Crystals of space group P2/m compared by density and mean nearest-neighbour distance

This memo covers 17 crystals of space group P2/m. Their density and mean nearest-neighbour distance come from PBE calculations run in VASP and are given in the table that follows.

| crystal | density (g/cm³) | mean nearest-neighbour distance (Å) |
|---|---|---|
| Li6BrF5 | 2.645 | 2.010 |
| NaLiSc2F8 | 3.102 | 2.124 |
| LaScF6 | 4.061 | 2.215 |
| Li2VGaO4 | 4.486 | 2.047 |
| CaLuAl4Ge4 | 4.836 | 2.632 |
| Ta2S5 | 5.001 | 2.392 |
| Cd6Se5S | 6.548 | 2.813 |
| Hf2TiVO8 | 7.005 | 1.983 |
| IrRu3O8 | 8.042 | 1.957 |
| MnCu5 | 8.356 | 2.574 |
| GaCu7 | 8.611 | 2.573 |
| Cu3AuSn4 | 8.729 | 2.664 |
| Ta3NbO8 | 8.792 | 2.019 |
| Co2NiPtO4 | 8.937 | 1.899 |
| TaMo7 | 11.010 | 2.730 |
| TaNbMo2 | 11.473 | 2.768 |
| HfTa2N3 | 14.577 | 2.216 |

Of the crystals listed, HfTa2N3 has the highest density (14.577 g/cm³) and Li6BrF5 has the lowest density (2.645 g/cm³). The density and the mean nearest-neighbour distance of these crystals do not follow each other in any clear way.